The values of density of states near the Fermi level, work function and mean nearest-neighbour distance below were calculated, not measured. They cover 6 films that contain tin and were obtained with PBEsol in GPAW.

| crystal | crystal structure | film | DOS within 0.2 eV of the Fermi level (states/eV per atom) | work function (eV) | mean nearest-neighbour distance (Å) |
|---|---|---|---|---|---|
| Sc3Sn(111) | Cu3Au type | 5.1 Å | 1.569 | 3.735 | 3.0916 |
| Ti2Sn(11-20) | P6_3/mmc | 9.4 Å | 0.952 | 4.354 | 2.7574 |
| CuAuSn2(10-10) | P-3m1 | 3.7 Å | 0.530 | 4.402 | 2.6145 |
| Cu2Sn3(0001) | – | 13 Å, Sn at the surface | 0.510 | 4.194 | 2.6270 |
| AuSn4(001) | – | 10 Å, Sn at the surface | 0.447 | 4.404 | 2.7759 |
| Cu2AuSn(100) | Ama2 | 8.7 Å | 0.260 | 4.593 | 2.6230 |

Crystals with a larger work function mostly have a lower density of states near the Fermi level. Ti2Sn(11-20) and Cu2Sn3(0001) go against the tendency. The work function is larger for Ti2Sn(11-20), at 4.354 eV against 4.194 eV. Its density of states near the Fermi level is still higher, at 0.952 states/eV per atom against 0.510 states/eV per atom.